**The mean nearest-neighbour distance and Fermi velocity of crystals that contain molybdenum from calculation**

I calculated the mean nearest-neighbour distance and Fermi velocity of 10 crystals that contain molybdenum with WC, using SIESTA, and collect the results in the table below. The mean atomic mass follows from the formula and does not depend on the calculations.

```json
[
  {"crystal": "AlCu2Mo", "structure": "F-43m", "mean nearest-neighbour distance (Å)": 2.583, "mean Fermi velocity (×10⁵ m/s)": 2.14, "mean atomic mass (u)": 62.51},
  {"crystal": "MoP", "structure": "rock salt", "mean nearest-neighbour distance (Å)": 2.463, "mean Fermi velocity (×10⁵ m/s)": 3.83, "mean atomic mass (u)": 63.46},
  {"crystal": "Mo2C", "structure": "CdI2 type", "mean nearest-neighbour distance (Å)": 2.108, "mean Fermi velocity (×10⁵ m/s)": 6.34, "mean atomic mass (u)": 67.97},
  {"crystal": "TiMo", "structure": "C2/m", "mean nearest-neighbour distance (Å)": 2.591, "mean Fermi velocity (×10⁵ m/s)": 3.53, "mean atomic mass (u)": 71.91},
  {"crystal": "TiMo", "structure": "R-3m", "mean nearest-neighbour distance (Å)": 2.665, "mean Fermi velocity (×10⁵ m/s)": 4.17, "mean atomic mass (u)": 71.91},
  {"crystal": "HfMoCN", "structure": "P3m1", "mean nearest-neighbour distance (Å)": 2.190, "mean Fermi velocity (×10⁵ m/s)": 3.95, "mean atomic mass (u)": 75.11},
  {"crystal": "WMoN2", "structure": "P-3m1", "mean nearest-neighbour distance (Å)": 2.171, "mean Fermi velocity (×10⁵ m/s)": 7.42, "mean atomic mass (u)": 76.95},
  {"crystal": "NiMo", "structure": "WC type", "mean nearest-neighbour distance (Å)": 2.625, "mean Fermi velocity (×10⁵ m/s)": 4.39, "mean atomic mass (u)": 77.32},
  {"crystal": "TaNbMo2", "structure": "P2/m", "mean nearest-neighbour distance (Å)": 2.750, "mean Fermi velocity (×10⁵ m/s)": 6.30, "mean atomic mass (u)": 116.44},
  {"crystal": "NbWMo2", "structure": "P2/m", "mean nearest-neighbour distance (Å)": 2.744, "mean Fermi velocity (×10⁵ m/s)": 7.54, "mean atomic mass (u)": 117.16}
]
```

I observe a general tendency for the mean atomic mass to be higher in crystals whose Fermi velocity is higher, with some exceptions. The trend breaks down for Mo2C relative to HfMoCN. Its Fermi velocity is higher, at 6.34 ×10⁵ m/s against 3.95 ×10⁵ m/s, but its mean atomic mass is lower, at 67.97 u against 75.11 u. The comparison of WMoN2 with TaNbMo2 runs against the tendency too: the Fermi velocity is higher for WMoN2 (7.42 ×10⁵ m/s) than for TaNbMo2 (6.30 ×10⁵ m/s), but the mean atomic mass of WMoN2 (76.95 u) is lower than the 116.44 u I calculate for TaNbMo2. Although the Fermi velocity is almost equal for WMoN2 (7.42 ×10⁵ m/s) and NbWMo2 (7.54 ×10⁵ m/s), the mean atomic mass is 76.95 u for the former and 117.16 u for the latter. Of the crystals in the table, NbWMo2 has the highest Fermi velocity, 7.54 ×10⁵ m/s, and AlCu2Mo has the lowest, 2.14 ×10⁵ m/s.